You'll find 20 crystals of space group P2/m that contain silicon listed below together with their volume per atom and formation energy, each calculated with PBEsol using VASP 6.6.1.

| crystal | volume per atom (Å³) | formation energy (eV/atom) |
|---|---|---|
| BaSrSi4 | 23.80 | −0.4037 |
| BaLaSi4 | 22.71 | −0.5133 |
| Au3Pd2Si3Sb2 | 18.19 | −0.0731 |
| CuAu3Si4 | 16.66 | 0.0674 |
| TiTa2VSi4 | 15.80 | −0.1815 |
| Cu2Au3Pd2Si3 | 15.17 | −0.1682 |
| NiPdRu2Si8 | 14.59 | −0.3826 |
| Ti5Si3Ge2 | 14.56 | −0.5639 |
| TiNi2RuSi8 | 14.12 | −0.3612 |
| Co2PdRuSi8 | 13.82 | −0.4545 |
| CoNiRu2Si8 | 13.73 | −0.4318 |
| W3MoSi8 | 13.36 | −0.4875 |
| Ni5Si3Ge2 | 12.00 | −0.3123 |
| Cd4SiSnO8 | 11.85 | −1.5599 |
| Cd4SiGeO8 | 11.21 | −1.5734 |
| HfSiSn2O8 | 11.12 | −2.4097 |
| Hf2SiGeO8 | 10.52 | −2.8512 |
| ZrSi2GeO8 | 9.43 | −2.6096 |
| ZrSi3O8 | 9.03 | −2.8480 |
| TiSi3O8 | 8.48 | −2.8677 |

On the whole, crystals with a larger volume per atom also have a higher formation energy, though not without exceptions. There are exceptions, such as BaLaSi4 compared with Ni5Si3Ge2. The volume per atom is larger for BaLaSi4, at 22.71 Å³ rather than 12.00 Å³, and yet the formation energy is lower, at −0.5133 eV/atom rather than −0.3123 eV/atom. If you take the 7 crystals that contain oxygen, their mean volume per atom comes to 10.23 Å³, against 16.04 Å³ for the remainder. Of all the crystals here, BaSrSi4 has the largest volume per atom (23.80 Å³) and TiSi3O8 the smallest (8.48 Å³). It is worth keeping in mind that some of these crystals exist only on paper, and calculations of this sort don't reveal which can be made.